Vanadium-doped crystals that contain carbon compared by change in volume per atom, distance to the site's neighbours and substitution energy

Below are the change in volume per atom, distance to the site's neighbours and substitution energy of 15 vanadium-doped crystals that contain carbon, all calculated in MACE 0.3.16 at the MACE-MPA-0 level.

```
crystal    crystal structure                     defect  change in volume (%)  mean distance to neighbours (Å)  substitution energy (eV)
HfTiC2                P4/mmm  V-doped, cell of 32 atoms                 −0.74                             2.22                     1.174
GaMo2C              P6_3/mmc  V-doped, cell of 32 atoms                 −0.63                             2.00                    −0.880
TaNb3C3                  R3m  V-doped, cell of 28 atoms                 −1.18                             2.06                     0.242
TiTaSi2C4               P3m1  V-doped, cell of 32 atoms                 −1.04                             1.93                     0.498
Ti3W3C5                   Cm  V-doped, cell of 33 atoms                 −0.57                             2.10                     0.855
Ta2GaC              P6_3/mmc  V-doped, cell of 32 atoms                 −1.05                             2.10                     0.031
TaNbC2                  C2/m  V-doped, cell of 32 atoms                 −1.10                             2.20                     0.185
SiC              zinc blende  V-doped, cell of 54 atoms                  0.66                             1.94                     2.143
TiTaNbC3                P3m1  V-doped, cell of 24 atoms                 −1.60                             2.17                     0.402
Nb2C               CdI2 type  V-doped, cell of 27 atoms                 −1.06                             2.11                     0.255
TiTaC2                  R-3m  V-doped, cell of 32 atoms                 −1.22                             2.17                     0.317
Ti3AlC2             P6_3/mmc  V-doped, cell of 48 atoms                 −0.86                             2.00                     0.505
TaSiC2                P6_3mc  V-doped, cell of 32 atoms                 −1.70                             1.97                    −0.345
Hf2Si3C5                 R3m  V-doped, cell of 30 atoms                 −3.46                             1.92                    −1.312
TiAl2W3C2               P3m1  V-doped, cell of 32 atoms                 −0.42                             2.02                    −1.165
```

The distance to the site's neighbours ranges from 1.92 Å for V-doped Hf2Si3C5 to 2.22 Å for V-doped HfTiC2. Here distance to the site's neighbours and substitution energy vary without a clear connection. For the 4 crystals that contain silicon, the distance to the site's neighbours averages 1.94 Å. For the others it averages 2.10 Å.